We consider 8 crystals that contain nickel. Their volume per atom, shear modulus, Poisson's ratio and transverse speed of sound were calculated with MACE 0.3.16 at the MACE-MPA-0 level and are listed below.

```
crystal     structure  volume per atom (Å³)  shear modulus (GPa)  Poisson's ratio  transverse speed of sound (km/s)
Ni3PdSiGe3         Pm                13.982                53.72             0.32                               2.6
Ni2SiGe        Pmn2_1                12.849                63.51             0.31                               3.0
Co4Ni            C2/m                10.934               111.17             0.28                               3.5
Ni3Au            Imm2                12.796                57.65             0.35                               2.2
FeNi2Pt          Cmmm                12.651                83.01             0.32                               2.6
VCoNiRuSi8         Cm                14.093                46.57             0.36                               3.1
NiCuPtMo9        P4mm                14.922                58.68             0.39                               2.3
Co2NiCu         P-6m2                11.163                79.37             0.31                               3.0
```

A tendency can be seen in the table: a higher Poisson's ratio mostly comes with a larger volume per atom. Compare FeNi2Pt with Ni2SiGe. The Poisson's ratio is higher for FeNi2Pt (0.32, against 0.31), while the volume per atom of FeNi2Pt is smaller (12.651 Å³, against 12.849 Å³). The volume per atom ranges from 10.934 Å³ for Co4Ni to 14.922 Å³ for NiCuPtMo9.